Listed below are the band gaps of 8 crystals of three elements, as obtained from calculations at the r2SCAN+D3(BJ) level with GPAW 26.7.0. The crystal structures used in these calculations had previously been relaxed with PBEsol. The mean atomic mass given in the table is not a calculated quantity. It follows directly from the chemical formula.

```
crystal   structure  mean atomic mass (u)  band gap (eV)
MgZnO2         R-3m                 30.42          3.371
Mg2SnO4      spinel                 33.05          2.713
Na4SeS       P4/mmm                 33.83          2.833
AlGa2P3       I-4m2                 43.23          1.917
In4AsN3       P-43m                 72.03          0.000
Ba4SO3        Pm-3m                 78.67          2.172
Ga2SbAs         R3m                 84.03          0.000
AlGa2Sb3      I-4m2                 88.62          0.844
```

Taking separately the 3 crystals that contain oxygen, one finds a mean band gap of 2.752 eV for them and of 1.119 eV for the rest. For most pairs of crystals in the table, the one with the higher mean atomic mass has the smaller band gap. AlGa2Sb3 and In4AsN3 go against this tendency. AlGa2Sb3 has the higher mean atomic mass of the two (88.62 u against 72.03 u). Yet its band gap is larger: 0.844 eV against 0.000 eV.